Calculated ionisation energy, minimum direct gap and electron affinity of 8 sheets that contain chlorine are given below. Method: HSE06@PBE. Program: GPAW 26.7.0. Structures: relaxed with rev-vdW-DF2 prior to these calculations.

| crystal | form | ionisation energy (eV) | minimum direct gap (eV) | electron affinity (eV) |
|---|---|---|---|---|
| CaCl2 | 5 layers | 8.841 | 7.0 | 1.843 |
| Ge2NCl | single layer | 5.730 | 1.7 | 4.297 |
| WCl2O2 | single layer | 8.998 | 3.4 | 5.673 |
| MgCl2 | 4 layers | 9.007 | 7.0 | 1.979 |
| GeSnPCl | 2 layers | 5.801 | 1.7 | 4.377 |
| ZnCl2 | 2 layers | 8.846 | 5.9 | 3.013 |
| PbCl2 | parallel, Cl over Pb | 7.987 | 4.3 | 3.993 |
| CdSnCl4 | single layer | 7.341 | 4.4 | 3.423 |

The table shows a tendency toward a smaller minimum direct gap in crystals with a larger electron affinity. WCl2O2 and Ge2NCl depart from this. The electron affinity of WCl2O2 is larger (5.673 eV against 4.297 eV), but its minimum direct gap is larger (3.4 eV against 1.7 eV).